Using the unnamed code with r2SCAN, we computed the electron affinity, surface energy, ionisation energy and band gap of 9 films with (100) faces that contain oxygen. The table gives the values.

```
crystal         crystal structure    film  electron affinity (eV)  surface energy (J/m²)  ionisation energy (eV)  band gap (eV)
TiO2(100)                P4_2/mnm   9.2 Å                    5.18                    0.9                    8.01           2.83
VSbO4(100)                  I-4m2   3.9 Å                    4.36                    0.0                    7.03           2.67
Mg2SnO4(100)                 Pbam   7.8 Å                    4.51                    1.8                    6.82           2.31
Ca2SnO4(100)                 Pbam  11.5 Å                    3.56                    1.7                    5.79           2.23
HgSO4(100)                 Pmn2_1   6.6 Å                    5.69                    0.4                    7.76           2.07
Zn2GaNO2(100)              Cmc2_1   9.6 Å                    3.85                    1.0                    5.74           1.89
LaAgSO(100)                P4/nmm   8.2 Å                    2.54                    0.9                    4.12           1.58
Al2In2S5O(100)                 C2  13.6 Å                    4.54                    0.5                    5.90           1.36
Ba2Sr2P2O(100)             I4/mmm   9.6 Å                    1.33                    0.7                    2.27           0.94
```

The electron affinity ranged from 1.33 eV for Ba2Sr2P2O(100) to 5.69 eV for HgSO4(100). On the whole, the electron affinity tended to be larger where the ionisation energy was higher. The trend did not hold for VSbO4(100) and Al2In2S5O(100): VSbO4(100) had the higher ionisation energy (7.03 eV, against 5.90 eV for Al2In2S5O(100)), but its electron affinity, 4.36 eV, was smaller than that of Al2In2S5O(100), 4.54 eV.